**Lattice parameter c, elastic constant C33 and transverse speed of sound calculated for crystals with the wurtzite structure**

The following table contains calculated values of lattice parameter c, elastic constant C33 and transverse speed of sound for 11 crystals with the wurtzite structure. The calculations were carried out in tblite with GFN1-xTB.

| crystal | c (Å) | C33 (GPa) | transverse speed of sound (km/s) |
|---|---|---|---|
| BN | 4.21 | 1041.3 | 10.175 |
| CuI | 7.20 | 90.5 | 1.823 |
| BP | 5.34 | 417.4 | 6.880 |
| AlP | 6.44 | 138.9 | 4.069 |
| SiGe | 6.65 | 150.6 | 3.251 |
| CuCl | 6.40 | 87.3 | 1.770 |
| InP | 6.97 | 126.4 | 2.378 |
| CuBr | 6.75 | 75.9 | 1.548 |
| GeC | 5.40 | 370.8 | 4.394 |
| AlAs | 6.49 | 134.2 | 2.651 |
| BeSe | 5.98 | 219.9 | 4.022 |

When the crystals are compared in pairs, the one with the larger lattice parameter c usually has the lower transverse speed of sound. The trend does not hold everywhere. Compared with CuCl, SiGe has a larger lattice parameter c (6.65 Å against 6.40 Å), but its transverse speed of sound is higher (3.251 km/s against 1.770 km/s). A single element is replaced by the next one down its group in the series CuCl 6.40 Å, CuBr 6.75 Å, CuI 7.20 Å. At each step, the lattice parameter c rises. If only the 3 crystals that contain copper are considered, a mean lattice parameter c of 6.78 Å is obtained, compared with 5.94 Å for the remaining crystals. For CuI, the lattice parameter c is largest in the table, at 7.20 Å. For BN, it is smallest, at 4.21 Å.